The table below lists maximum atomic spin moment and maximum gap near the Fermi level for 6 point defects in crystals that contain sodium, calculated with LDA in SIESTA. The calculations used structures previously relaxed with PBE.

| crystal | crystal structure | defect | max. spin moment of an atom (μB) | max. gap near the Fermi level (eV) |
|---|---|---|---|---|
| NaCrSe2 | R-3m | Se vacancy, cell of 27 atoms | 3.6 | 0.38 |
| Na3SbSe3 | P2_13 | Sb vacancy, cell of 27 atoms | 0.3 | 0.92 |
| Na2TaNbO6 | C2 | 25% Hg | 0.4 | 1.76 |
| NaYC2O6 | C2 | Ga-doped, cell of 30 atoms | 0.5 | 3.91 |
| K2NaCl3 | P-3m1 | Na vacancy, −1.2% biaxial strain in the (0001) plane, cell of 23 atoms | 0.1 | 4.80 |
| Cs2NaYF6 | Fm-3m | Cs vacancy, cell of 29 atoms | 0.1 | 6.66 |

Maximum gap near the Fermi level is largest for the Cs vacancy in Cs2NaYF6 (6.66 eV) and smallest for the Se vacancy in NaCrSe2 (0.38 eV). Maximum gap near the Fermi level generally runs against maximum atomic spin moment: crystals whose maximum atomic spin moment is larger mostly have a smaller maximum gap near the Fermi level. Compare Ga-doped NaYC2O6 and the Sb vacancy in Na3SbSe3: Ga-doped NaYC2O6 has the larger maximum atomic spin moment (0.5 μB, 0.3 μB), yet its maximum gap near the Fermi level of 3.91 eV is larger than that of the Sb vacancy in Na3SbSe3, 0.92 eV.